**Volume per atom, density and maximum atomic spin moment in crystals of two elements**

This entry lists 17 crystals of two elements together with their volume per atom, density and maximum atomic spin moment, which I obtained from vdW-DF-cx calculations in VASP.

| crystal | volume per atom (Å³) | density (g/cm³) | max. spin moment of an atom (μB) |
|---|---|---|---|
| TiCu (CsCl type) | 14.16 | 6.5 | 0.64 |
| TiCo (CsCl type) | 12.73 | 7.0 | 0.68 |
| TiAg (CsCl type) | 16.94 | 7.6 | 0.72 |
| AlFe (CsCl type) | 11.62 | 5.9 | 0.72 |
| MnW (Cmmm) | 13.42 | 14.8 | 1.41 |
| CoRu (Cmmm) | 12.40 | 10.7 | 1.53 |
| MnB2 (P6/mmm) | 7.45 | 5.7 | 1.73 |
| FeMo (CsCl type) | 13.13 | 9.6 | 1.75 |
| MnCo (Cmmm) | 10.76 | 8.8 | 1.75 |
| MnAl (CsCl type) | 12.44 | 5.5 | 1.80 |
| CoO (rock salt) | 9.01 | 6.9 | 2.29 |
| FeCo (Cmmm) | 10.94 | 8.7 | 2.52 |
| FeNi (CsCl type) | 11.10 | 8.6 | 2.67 |
| MnAl2 (fluorite) | 16.75 | 3.6 | 2.68 |
| FePd (R-3m) | 13.30 | 10.1 | 2.82 |
| FePd (P4/mmm) | 13.24 | 10.2 | 2.85 |
| FePd (CsCl type) | 13.56 | 9.9 | 3.02 |

- In this set the maximum atomic spin moment is smallest for TiCu (0.64 μB) and largest for FePd (CsCl type) (3.02 μB).
- The maximum atomic spin moment and the density appear unrelated here.
- FeNi and MnAl2 are almost equal in maximum atomic spin moment, at 2.67 μB and 2.68 μB. Their densities, 8.6 g/cm³ and 3.6 g/cm³, are not.